Shear modulus, mean nearest-neighbour distance and transverse speed of sound of crystals that contain antimony

Calculated values of the shear modulus, mean nearest-neighbour distance and transverse speed of sound for 9 crystals that contain antimony are collected in the table. The calculations used PBEsol in VASP 6.6.1.

```
crystal        structure  shear modulus (GPa)  mean nearest-neighbour distance (Å)  transverse speed of sound (km/s)
Sn2SbBr            P-6m2                15.33                                3.097                             1.609
Al2GaInSb4            Pm                26.24                                2.677                             2.301
Al3GaSbAs3          Pmm2                36.53                                2.494                             2.938
Al5Sb3P2             R3m                33.25                                2.489                             3.017
InB4Sb4P             I-4                68.27                                2.189                             3.378
Al4GaSb5             I-4                29.19                                2.661                             2.554
GaAlSb2           Pmc2_1                29.51                                2.650                             2.458
Al2InSb2As         I-4m2                27.43                                2.614                             2.414
LuNiSb      half-Heusler                68.49                                2.678                             2.614
```

The shear modulus ranges from 15.33 GPa for Sn2SbBr to 68.49 GPa for LuNiSb. In most cases, a crystal with a higher transverse speed of sound also has a higher shear modulus.

Al5Sb3P2 goes against this tendency. Its transverse speed of sound is higher than that of LuNiSb (3.017 km/s against 2.614 km/s), yet its shear modulus, 33.25 GPa, is lower than the 68.49 GPa of LuNiSb. For the 6 crystals that contain aluminium, the shear modulus averages 30.36 GPa. The other crystals average 50.70 GPa.